# Table of minimum optical phonon frequency and formation energy for a set of crystals of two elements

For 9 crystals of two elements, the minimum optical phonon frequency and formation energy have been calculated with r2SCAN, using VASP. The results are collected in the table below.

\begin{tabular}{lrrr}
\hline
crystal & structure & min. optical phonon at Γ (cm⁻¹) & formation energy (eV/atom) \\
\hline
YSn2 & cubic Laves & -52.00 & -0.2190 \\
BaSn5 & P6/mmm & 32.81 & -0.2816 \\
WPb2 & P6\_222 & 37.92 & 1.1024 \\
Si5Ge3 & Amm2 & 84.33 & 0.0132 \\
Cu3Pt2 & P-3m1 & 95.91 & 0.0858 \\
SnO2 & P3\_121 & 102.20 & -1.4736 \\
Fe3Pt & Cu3Au type & 115.47 & -0.1577 \\
NiP2 & C2/c & 121.13 & -0.4186 \\
PdRu & P4/mmm & 157.65 & 0.2891 \\
\hline
\end{tabular}

Within this set of crystals, the minimum optical phonon frequency gives no reliable indication of the formation energy. Any negative entry in the table of phonon frequencies should be read as an imaginary frequency. Such a value indicates that the structure, as given, is not stable.